Calculated values of transverse speed of sound and elastic constant C12 across crystals that contain sodium

This table collects the calculated transverse speed of sound and elastic constant C12 of 10 crystals that contain sodium. UPET serves for all calculations, which use PET-MAD-S 1.6.

```
crystal,structure,transverse speed of sound (km/s),C12 (GPa)
NaLiCo2O4,R-3m,4.26,96.8
NaAsNF,R3m,2.66,81.0
NaScAg2P2,P-62m,2.63,51.1
NaSnN,P6_3mc,3.08,47.0
NaSbN2,I-42d,2.71,30.5
CsNaF2,P4/mmm,1.94,28.2
NaBiTeSe,R3m,1.75,20.1
NaIn2,P6_3/mmc,1.92,19.4
BaNa4S2Cl2,P4/mmm,2.00,16.6
KNaI2,R-3m,1.59,8.5
```

The transverse speed of sound and the elastic constant C12 follow a common trend: where the transverse speed of sound is higher, the elastic constant C12 is usually higher too. One exception is NaSnN: its transverse speed of sound is higher than that of NaAsNF (3.08 km/s against 2.66 km/s), yet its elastic constant C12 is lower (47.0 GPa against 81.0 GPa). NaAsNF and NaSbN2 show that a similar transverse speed of sound (2.66 km/s, 2.71 km/s) does not imply a similar elastic constant C12 (81.0 GPa, 30.5 GPa). The table spans transverse speed of sound values between 1.59 km/s, for KNaI2, and 4.26 km/s, for NaLiCo2O4.